# Calculated Fermi velocity, formation energy and density of states near the Fermi level of crystals of space group Cmmm that contain molybdenum

Below are 9 crystals of space group Cmmm that contain molybdenum. Their Fermi velocity, formation energy and density of states near the Fermi level were computed at the PBE level with VASP. Note on the mass column: it comes from the formula alone, not from the calculations.

| crystal | mean Fermi velocity (×10⁵ m/s) | formation energy (eV/atom) | mean atomic mass (u) | DOS within 0.2 eV of the Fermi level (states/eV per atom) |
|---|---|---|---|---|
| NbWMo2 | 7.1 | −0.0486 | 117.2 | 0.5 |
| W3Mo | 7.3 | 0.0036 | 161.9 | 0.5 |
| NbMo3 | 6.8 | −0.0571 | 95.2 | 0.5 |
| WMo3 | 7.4 | −0.0046 | 117.9 | 0.6 |
| MoSi | 6.1 | −0.0389 | 62.0 | 0.8 |
| TiMo3 | 4.3 | −0.0622 | 83.9 | 0.9 |
| MnMo | 4.3 | 0.1082 | 75.4 | 1.0 |
| TiNbMo2 | 3.8 | −0.0647 | 83.2 | 1.1 |
| TiMo | 4.4 | −0.0799 | 71.9 | 1.2 |

The density of states near the Fermi level and the Fermi velocity are roughly opposed here. A higher density of states near the Fermi level generally comes with a lower Fermi velocity. An example against the trend is WMo3 compared with NbWMo2. With 0.6 states/eV per atom against 0.5 states/eV per atom, WMo3 has the higher density of states near the Fermi level. Its Fermi velocity, however, is higher: 7.4 ×10⁵ m/s against 7.1 ×10⁵ m/s. Split the table into two groups. The 3 crystals that contain titanium have a mean Fermi velocity of 4.2 ×10⁵ m/s. The others have a mean of 6.5 ×10⁵ m/s. The Fermi velocity ranges from 3.8 ×10⁵ m/s for TiNbMo2 to 7.4 ×10⁵ m/s for WMo3. So WMo3 has the highest value, and TiNbMo2 has the lowest.